## The volume per atom and band gap of crystals of space group R3m that contain selenium

This table brings together 8 crystals of space group R3m that contain selenium and reports their volume per atom and band gap, which we compute with rSCAN in VASP 6.6.1.

```
crystal,volume per atom (Å³),band gap (eV)
Cd5Se4S,28.188,1.002
Tl3AsSe3,30.145,0.983
MnCdSe2,27.258,0.719
MgHgTeSe,30.999,0.626
MgSnSeC,21.810,0.000
GaHgSbSe,29.234,0.000
ZnHgTeSe,29.009,0.000
CdHgTeSe,32.288,0.000
```

Across the table, the volume per atom and the band gap appear unrelated.